This table covers 11 sheets that contain tin. It shows ionisation energy, electron affinity and mean nearest-neighbour distance. Each value is an r2SCAN+D3(BJ) result from the unnamed code.

\begin{tabular}{lrrrr}
\hline
crystal & form & ionisation energy (eV) & electron affinity (eV) & mean nearest-neighbour distance (Å) \\
\hline
SnF4 & 3 layers & 11.3 & 6.8 & 1.94 \\
Sn2O3 & single layer & 5.6 & 3.2 & 2.07 \\
MgSn2O3 & single layer & 5.1 & 2.6 & 2.09 \\
GeSnS4 & 3 layers & 6.1 & 4.6 & 2.26 \\
BaSnF4 & 2 layers & 5.9 & 2.1 & 2.32 \\
VSnS4 & 2 layers & 6.4 & 6.3 & 2.41 \\
Nb2Sn3S10 & single layer & 5.8 & 5.7 & 2.47 \\
ZrSnS4 & 2 layers & 6.9 & 6.3 & 2.55 \\
Hf3SnSe2S6 & 2 layers & 6.6 & 6.3 & 2.57 \\
Sn3Se4S2 & single layer & 6.5 & 5.2 & 2.63 \\
Sn3TeSe8 & single layer & 5.7 & 5.2 & 2.72 \\
\hline
\end{tabular}

SnF4 has the largest electron affinity in the table, at 6.8 eV. BaSnF4 has the smallest electron affinity, at 2.1 eV. Electron affinity and ionisation energy tend to move together. Where the electron affinity is larger, the ionisation energy is mostly higher. Not every crystal fits. Sn2O3 has a larger electron affinity than BaSnF4 (3.2 eV against 2.1 eV), but a lower ionisation energy (5.6 eV against 5.9 eV). Group the crystals by whether they contain sulfur. There are 6 that do, with a mean electron affinity of 5.7 eV. The others have a mean of 4.0 eV.